The table lists the change in volume per atom and distance to the site's neighbours of 12 point defects in crystals that contain selenium. All values were calculated with optB88-vdW in CP2K.

| crystal | crystal structure | defect | change in volume (%) | mean distance to neighbours (Å) |
|---|---|---|---|---|
| SnSe2 | CdI2 type | Ir-doped, cell of 27 atoms | -3.6 | 2.54 |
| NbWSe4 | P-6m2 | 25% P | -2.7 | 2.42 |
| Mo4Se5S3 | Cm | 20% P | -2.2 | 2.42 |
| Mo2SeS3 | P3m1 | Cl-doped, cell of 24 atoms | -1.0 | 2.54 |
| InSe | R3m | Cd-doped, cell of 28 atoms | -0.6 | 2.73 |
| Cd3Hg2Te3Se2 | R3m | Sb-doped, cell of 30 atoms | -0.2 | 2.80 |
| ZrTiSe4 | P2/m | La-doped, +2.4% biaxial strain in the (100) plane, cell of 24 atoms | 0.4 | 2.91 |
| LiGa2CuSe4 | I-4 | Si-doped, cell of 32 atoms | 0.5 | 2.48 |
| NbSn2Se3S3 | P3m1 | Cl-doped, cell of 36 atoms | 0.9 | 2.81 |
| PbSe | rock salt | I-doped, cell of 32 atoms | 1.8 | 3.35 |
| NbSe2 | CdI2 type | 11.1% Bi | 4.2 | 2.83 |
| WTeSe | P-6m2 | Bi-doped, cell of 24 atoms | 6.1 | 3.09 |

Crystals with a larger change in volume per atom mostly have a larger distance to the site's neighbours as well. There are exceptions. The tendency fails for Si-doped LiGa2CuSe4 and Cd-doped InSe. Of the two, Si-doped LiGa2CuSe4 has the larger change in volume per atom, with 0.5 % against -0.6 %. But the distance to the site's neighbours of Si-doped LiGa2CuSe4 is smaller: 2.48 Å against 2.73 Å.